# Table of linear thermal expansion coefficient at 300 K, electronic permittivity and Young's modulus, crystals that contain calcium

For 8 crystals that contain calcium, linear thermal expansion coefficient at 300 K, electronic permittivity and Young's modulus were computed. The method was PBEsol, and the program was Quantum ESPRESSO 7.5. The table shows the results.

\begin{tabular}{lrrr}
\hline
crystal & linear thermal expansion at 300 K (×10⁻⁶/K) & electronic relative permittivity & Young's modulus (GPa) \\
\hline
CaClF (P4/nmm) & 23 & 3.2 & 76.27 \\
CsCaF3 (cubic perovskite) & 17 & 2.4 & 74.01 \\
CaF2 (fluorite) & 19 & 2.3 & 109.00 \\
SrCa3Se4 (Pm-3m) & 15 & 5.7 & 81.21 \\
SrCaBrN (P2/m) & 17 & 5.1 & 83.23 \\
CaCl2 (Pnnm) & 23 & 2.9 & 31.38 \\
CaMg2Sb2 (P-3m1) & 14 & 10.7 & 68.33 \\
Sr3CaSe4 (Pm-3m) & 15 & 5.5 & 74.81 \\
\hline
\end{tabular}

CaMg2Sb2 has the highest electronic permittivity in the table, 10.7. The lowest electronic permittivity belongs to CaF2, with 2.3. A higher electronic permittivity mostly goes with a smaller linear thermal expansion coefficient at 300 K.

CaClF does not follow this. Its electronic permittivity is higher than that of CsCaF3, 3.2 against 2.4. Yet its linear thermal expansion coefficient at 300 K is larger: 23 ×10⁻⁶/K against 17 ×10⁻⁶/K. Of the crystals in the table, 3 contain fluorine. Mean electronic permittivity of this group: 2.6. Mean electronic permittivity of the others: 6.0.